The values in the table were obtained from SevenNet-0 calculations in SevenNet 0.13.0 and cover the elastic constant C44 and elastic constant C33 of 11 crystals of space group I4/mmm.

| crystal | C44 (GPa) | C33 (GPa) |
|---|---|---|
| Li2Ta2PbO7 | 69.3 | 91 |
| Sr4Sb2O | 9.4 | 63 |
| LiAgS | 2.5 | 44 |
| Mg6HgO7 | 69.8 | 210 |
| Mg6ZnO7 | 99.5 | 236 |
| Mg6CdO7 | 82.6 | 234 |
| Ag5Hg4 | 4.3 | 72 |
| Fe2CoPt | 65.5 | 261 |
| Sc2TeO2 | 17.1 | 91 |
| Zr4CrC2N3 | 93.5 | 431 |
| K2MgH4 | 18.6 | 37 |

- Crystals with a higher elastic constant C33 mostly had a higher elastic constant C44 as well.
- Ag5Hg4 did not follow this tendency. Its elastic constant C33 was higher than that of K2MgH4 (72 GPa against 37 GPa), yet its elastic constant C44 was lower, at 4.3 GPa against 18.6 GPa.
- The highest elastic constant C44 in the table was found for Mg6ZnO7 (99.5 GPa), the lowest elastic constant C44 for LiAgS (2.5 GPa).